**Calculation record: mean nearest-neighbour distance and surface energy of films with (110) faces**

The following table holds the mean nearest-neighbour distance and surface energy of 11 films with (110) faces. The values come from calculations in the unnamed plane-wave code with LDA.

| crystal | crystal structure | film | mean nearest-neighbour distance (Å) | surface energy (J/m²) |
|---|---|---|---|---|
| Ta2Nb4C3(110) | C2/m | 5.9 Å | 2.08 | 3.380 |
| WB(110) | I4_1/amd | 4.4 Å | 2.02 | 2.942 |
| Ti2Ag(110) | I4/mmm | 8.1 Å | 2.71 | 2.174 |
| Al2CoNi(110) | P4/mmm | 5.9 Å | 2.39 | 2.167 |
| RuSi(110) | CsCl type | 6.1 Å | 2.47 | 2.084 |
| TiAg(110) | P4/nmm | 8.0 Å | 2.74 | 1.992 |
| NiCu2(110) | fluorite | 9.4 Å | 2.29 | 1.712 |
| Au(110) | fcc | 5.7 Å | 2.74 | 1.399 |
| Ni3Sn2Sb2(110) | C2/m | 11.3 Å | 2.49 | 1.088 |
| PbS(110) | rock salt | 10.4 Å | 2.81 | 0.635 |
| K3Sb(110) | Fm-3m | 17.4 Å | 3.43 | 0.306 |

As a tendency, the crystals with the higher surface energies have the smaller mean nearest-neighbour distances. Ti2Ag(110) and NiCu2(110) depart from this tendency. The surface energy of Ti2Ag(110) is higher (2.174 J/m² against 1.712 J/m²), but its mean nearest-neighbour distance is larger (2.71 Å against 2.29 Å).